This screening covers 10 crystals that contain selenium. For each crystal, the density, formation energy, minimum direct gap and volume per atom were computed at the PBE level using CP2K 2026.2.

| crystal | structure | density (g/cm³) | formation energy (eV/atom) | minimum direct gap (eV) | volume per atom (Å³) |
|---|---|---|---|---|---|
| Pb4Se3S | Pm-3m | 7.66 | -0.5445 | 0.17 | 29.8 |
| SnPb4Se5 | I4/mmm | 7.53 | -0.5439 | 0.16 | 29.6 |
| Zn2Hg2SeS3 | P3m1 | 5.99 | -0.4595 | 0.15 | 24.5 |
| ZrSe2 | Pca2_1 | 5.84 | -1.2386 | 0.85 | 23.6 |
| ZnCd3HgTe4Se | C222 | 5.84 | -0.4333 | 0.21 | 33.9 |
| ZrTiSe4 | P2_1/m | 5.58 | -1.1310 | 0.34 | 22.6 |
| ScCuSeO | Pmm2 | 5.14 | -1.5546 | 0.33 | 16.4 |
| YAlSe3 | R-3c | 5.04 | -1.1662 | 0.69 | 23.2 |
| Sc2Sn2Se5 | Cm | 4.97 | -1.0620 | 1.16 | 26.8 |
| Zn5Se3S2 | I-4m2 | 4.67 | -0.7374 | 1.33 | 22.3 |

The density of Pb4Se3S is the highest in this set, at 7.66 g/cm³. At the other end, Zn5Se3S2 has a density of 4.67 g/cm³. Density and minimum direct gap tend to move in opposite directions. Where the density is higher, the minimum direct gap is usually smaller. Compare ZrSe2 with ScCuSeO. The density is 5.84 g/cm³ for ZrSe2 and 5.14 g/cm³ for ScCuSeO. The minimum direct gap, however, is 0.85 eV for ZrSe2 and 0.33 eV for ScCuSeO, so that of ZrSe2 is larger.